### Computed work function and density of states near the Fermi level of films that contain rhodium

The table summarizes the work function and density of states near the Fermi level computed for 8 films that contain rhodium, using the r2SCAN method as implemented in GPAW 26.7.0. Structural relaxation was performed separately, using PBE, before the properties were computed.

| crystal | crystal structure | film | work function (eV) | DOS within 0.2 eV of the Fermi level (states/eV per atom) |
|---|---|---|---|---|
| ZrAlRh2(110) | – | 8 Å, Zr at the surface | 4.063 | 0.6 |
| Al5Co2Rh3(100) | C2/m | 12.0 Å | 4.523 | 0.4 |
| SrRh2Ge2(101) | I4/mmm | 7.9 Å | 4.349 | 0.7 |
| Pt3Rh2(001) | – | 10 Å, Rh at the surface | 5.133 | 2.0 |
| HfRh3(111) | Cu3Au type | 6.8 Å | 4.632 | 1.0 |
| RhGe(100) | – | 9 Å, Ge at the surface | 4.708 | 0.6 |
| Rh3Ge2Sb(100) | – | 9 Å, Sb at the surface | 4.525 | 0.7 |
| AlRh(110) | – | 8 Å, Al at the surface | 4.845 | 0.4 |

For the 3 crystals that contain aluminium, the density of states near the Fermi level averages 0.5 states/eV per atom, against 1.0 states/eV per atom for all other entries. For the crystals considered here, density of states near the Fermi level and work function vary largely independently of each other.